The table summarizes PET-MAD-S 1.6 results from UPET 0.3.1 for the transverse speed of sound, longitudinal speed of sound and Poisson's ratio of 18 crystals of space group R-3m. Only the mean atomic mass is not computed here. It is fixed by the formula of each crystal.

| crystal | transverse speed of sound (km/s) | mean atomic mass (u) | longitudinal speed of sound (km/s) | Poisson's ratio |
|---|---|---|---|---|
| Cd2NF | 1.892 | 64.46 | 4.2 | 0.37 |
| Pb2IN | 1.491 | 138.83 | 3.0 | 0.33 |
| NaTlF4 | 1.973 | 50.56 | 3.9 | 0.33 |
| Lu2Y | 1.414 | 146.28 | 2.8 | 0.33 |
| CdPbSe2 | 1.766 | 119.39 | 3.4 | 0.32 |
| LiSn2As2 | 1.838 | 78.84 | 3.4 | 0.29 |
| KLuF4 | 2.419 | 48.34 | 4.4 | 0.28 |
| Ta6NbC7 | 3.196 | 90.19 | 5.7 | 0.27 |
| Ru2SiGe | 3.506 | 75.71 | 6.2 | 0.27 |
| Y4AlN5 | 4.018 | 45.26 | 7.1 | 0.27 |
| GaAs | 2.675 | 72.32 | 4.6 | 0.25 |
| LiSbS2 | 2.660 | 48.21 | 4.6 | 0.25 |
| Na2HCl | 2.734 | 20.61 | 4.7 | 0.24 |
| Zr4HfN5 | 3.945 | 61.34 | 6.8 | 0.24 |
| ScAl2GaN4 | 5.849 | 28.08 | 9.7 | 0.21 |
| ScVC2 | 5.982 | 29.98 | 9.8 | 0.20 |
| Sc2GeTe | 3.063 | 72.54 | 5.0 | 0.19 |
| Ta2VB6 | 4.660 | 53.08 | 7.2 | 0.15 |

- There is a general trend for the transverse speed of sound to be higher where the longitudinal speed of sound is higher.
- Not every crystal follows this pattern. Compare Cd2NF and NaTlF4, whose longitudinal speed of sound values are 4.2 km/s and 3.9 km/s, respectively. Although the longitudinal speed of sound of Cd2NF is higher, its transverse speed of sound (1.892 km/s) is lower than that of NaTlF4 (1.973 km/s).
- The 3 crystals that contain scandium have a mean longitudinal speed of sound of 8.2 km/s, compared with 4.8 km/s for the rest.